Calculated values of mean nearest-neighbour distance, density and maximum zone-centre phonon frequency without LO shift for 19 crystals that contain selenium are collected in the table. All calculations used Stillinger-Weber and were run in LAMMPS.

```
crystal             mean nearest-neighbour distance (Å)  density (g/cm³)  max. phonon at Γ, no LO shift (cm⁻¹)
Zn3Hg3Te5Se (P3m1)                                 2.65              7.0                                289.77
Cd5Hg2Te6Se (Imm2)                                 2.75              6.5                                231.56
Hg6Se5S (P3m1)                                     2.61              8.2                                334.09
Hg6TeSeS4 (P3m1)                                   2.56              7.9                                341.41
Hg4Te3Se (P-4m2)                                   2.74              8.1                                201.51
Hg6SeS5 (P3m1)                                     2.54              7.8                                346.63
Zn7HgSe2S6 (Cm)                                    2.38              4.9                                460.04
Zn4SeS3 (Pmm2)                                     2.36              4.4                                460.54
Hg4TeSe2S (Amm2)                                   2.61              8.1                                323.85
Hg7Se6S (Imm2)                                     2.61              8.2                                332.74
Cd7Se2S5 (I-4m2)                                   2.54              5.1                                379.59
Cd3Hg3Te5Se (P3m1)                                 2.75              7.0                                232.77
Zn2Hg2TeSeS2 (Pm)                                  2.45              6.6                                404.48
Cd5Te4Se (R3m)                                     2.74              5.9                                233.99
ZnCd3Te3Se (R3m)                                   2.62              5.8                                266.08
Cd6TeSeS4 (R3)                                     2.56              5.2                                364.50
ZnHg3Se4 (Amm2)                                    2.55              7.6                                299.21
Zn5TeSe3S (Imm2)                                   2.46              5.1                                428.53
Zn2Cd4Se3S3 (P3m1)                                 2.48              5.2                                423.18
```

Crystals with a higher maximum zone-centre phonon frequency without LO shift tend to have a smaller mean nearest-neighbour distance. One departure from this trend concerns Hg6Se5S and ZnHg3Se4. Although the maximum zone-centre phonon frequency without LO shift of Hg6Se5S is higher (334.09 cm⁻¹ versus 299.21 cm⁻¹), its mean nearest-neighbour distance is larger (2.61 Å versus 2.55 Å).